In this section I turn to 10 crystals of space group I-42m. Their Young's modulus, Debye temperature and mean nearest-neighbour distance, as listed below, come from calculations with PET-OMAD-S that I carried out in UPET.

```
crystal,Young's modulus (GPa),elastic Debye temperature (K),mean nearest-neighbour distance (Å)
K2AlInTe4,30.41,168,2.9035
In2HgTe4,36.25,150,2.8178
AlInTl2Se4,36.22,160,2.6705
CaRu4Sn6,160.83,330,2.6479
Al4BiSb2As,68.67,261,2.5675
Al8Bi2SbAs5,76.00,287,2.5208
Ga4Bi2SbP,63.35,215,2.5092
GaCd2AgSe4,46.69,196,2.4996
Al4AsP3,104.40,465,2.3789
Ga4AsP3,107.79,373,2.3651
```

There is a tendency, though not a strict one, for the Debye temperature to increase with the Young's modulus. Consider In2HgTe4 and K2AlInTe4. The Young's modulus is 36.25 GPa for In2HgTe4 and 30.41 GPa for K2AlInTe4, so In2HgTe4 has the higher Young's modulus. Its Debye temperature, however, is lower: 150 K, as against 168 K. No crystal in the table exceeds CaRu4Sn6 in Young's modulus (160.83 GPa), and none falls below K2AlInTe4 (30.41 GPa).